### Computed band gaps of crystals of space group C222

We calculated the band gaps of 8 crystals of space group C222 with PBE+D3(BJ), using GPAW, and the results are collected in the table. The crystal structures were relaxed beforehand with r2SCAN. The mean atomic mass in the table is taken from the formula rather than from the calculations.

```
crystal,mean atomic mass (u),band gap (eV)
ZnBe2F6,21.93,5.898
ZnBe2H6,9.94,5.244
Zn2BeF6,28.20,4.982
ZnBe2Cl6,32.90,4.783
Si2GeO6,24.98,4.780
ZnBe2Br6,62.54,3.587
MgCdHgTe3,120.02,0.659
AlGaInSb2As,88.33,0.000
```

The band gap spans from 0.000 eV for AlGaInSb2As up to 5.898 eV for ZnBe2F6. If we compare the mean atomic mass with the band gap, the one generally rises as the other falls, though not in every case. One exception is ZnBe2F6 compared with ZnBe2H6. Although the mean atomic mass of ZnBe2F6 is higher, at 21.93 u against 9.94 u, its band gap of 5.898 eV is larger than the 5.244 eV of ZnBe2H6. Among the crystals, 5 contain beryllium. Their mean band gap is 4.899 eV, whereas that of the others is 1.813 eV. If we change only one element and move it down its group, the band gap falls at each step: ZnBe2F6 5.898 eV, ZnBe2Cl6 4.783 eV, ZnBe2Br6 3.587 eV.